## Crystals of space group R3: bulk modulus, formation energy, Young's modulus and Debye temperature

For 12 crystals of space group R3, the table gives the bulk modulus, formation energy, Young's modulus and Debye temperature as obtained from PET-OMat-S calculations carried out with UPET.

\begin{tabular}{lrrrr}
\hline
crystal & bulk modulus (GPa) & formation energy (eV/atom) & Young's modulus (GPa) & elastic Debye temperature (K) \\
\hline
AlGa2As3 & 61.62 & -0.3767 & 96.2 & 335.03 \\
Zr3Hf3AlSn & 98.21 & -0.2413 & 116.5 & 263.54 \\
NbCr2AlS6 & 73.08 & -0.8287 & 117.3 & 442.86 \\
Ni3SeS & 117.17 & -0.3065 & 123.4 & 362.86 \\
Al4CuPt3 & 166.44 & -0.8648 & 157.6 & 319.56 \\
Fe3PdPt3 & 179.47 & -0.1379 & 160.4 & 281.46 \\
Fe4Te7S & 102.99 & -0.1348 & 168.7 & 356.57 \\
Al7In2Ni6 & 123.41 & -0.4906 & 187.1 & 484.93 \\
Co3PdSi4 & 199.24 & -0.5020 & 217.3 & 503.16 \\
Co3RuSi3Ge & 196.35 & -0.4883 & 243.9 & 513.16 \\
AlGa5N6 & 171.57 & -0.6751 & 281.7 & 666.09 \\
CrW3Mo2N6 & 333.63 & -0.3892 & 534.8 & 644.64 \\
\hline
\end{tabular}

The highest Young's modulus in the table belongs to CrW3Mo2N6 (534.8 GPa), the lowest to AlGa2As3 (96.2 GPa). The bulk modulus and the Young's modulus go roughly hand in hand: a higher bulk modulus usually comes with a higher Young's modulus. Al4CuPt3 and Fe4Te7S go against this trend. Al4CuPt3 has the higher bulk modulus of the two (166.44 GPa against 102.99 GPa), yet its Young's modulus, 157.6 GPa, is lower than that of Fe4Te7S, 168.7 GPa.